Calculated formation energy and mean nearest-neighbour distance of crystals of space group Pmmm

Here we list 18 crystals of space group Pmmm together with their formation energy and mean nearest-neighbour distance. The values are results of r2SCAN calculations that we run in the unnamed plane-wave code. The mean atomic mass needs no calculation, since the formula fixes it.

```
crystal      formation energy (eV/atom)  mean atomic mass (u)  mean nearest-neighbour distance (Å)
AgPtW3Mo3                        0.2500                142.79                                2.794
Pb3Sb                            0.0413                185.84                                3.491
Ni7Cu4PdSn4                     -0.0737                 77.89                                2.606
NbW2Mo                          -0.0774                139.13                                2.757
Al6Cu5Ag                        -0.1291                 48.96                                2.600
Ge4Se3S                         -0.1345                 69.94                                2.764
Cd2Hg2Te3Se                     -0.2445                135.97                                2.962
Ti2CdSi                         -0.2638                 59.06                                2.746
ZrTa3Si4                        -0.2840                 93.30                                2.621
HfTaSi2                         -0.3210                103.90                                2.645
Ti4Al3Ga                        -0.4747                 42.77                                2.804
ZrHfTi2Si4                      -0.4878                 59.72                                2.695
Pb2TeS                          -0.5585                143.51                                3.057
Cd4Se3S                         -0.6746                 89.83                                2.788
ZrTi3N4                         -1.8973                 36.36                                2.129
BaSrCuO3                        -2.2131                 56.08                                2.171
BaSrHfSnO6                      -3.0577                 61.81                                2.224
Zr3HfO8                         -3.6982                 48.35                                2.196
```

- The mean nearest-neighbour distance ranges from 2.129 Å for ZrTi3N4 to 3.491 Å for Pb3Sb.
- The table shows a tendency for mean nearest-neighbour distance and mean atomic mass to rise together.
- Compare Ti4Al3Ga with Ni7Cu4PdSn4: Ti4Al3Ga has the larger mean nearest-neighbour distance, 2.804 Å against 2.606 Å, while its mean atomic mass of 42.77 u is lower than the 77.89 u of Ni7Cu4PdSn4.
- We see the same break for Ge4Se3S compared with HfTaSi2. The mean nearest-neighbour distance of Ge4Se3S is larger, at 2.764 Å against 2.645 Å for HfTaSi2, while its mean atomic mass is lower, at 69.94 u against 103.90 u.
- NbW2Mo and Ge4Se3S show that a similar mean nearest-neighbour distance (2.757 Å and 2.764 Å) can go with clearly different mean atomic masses (139.13 u and 69.94 u).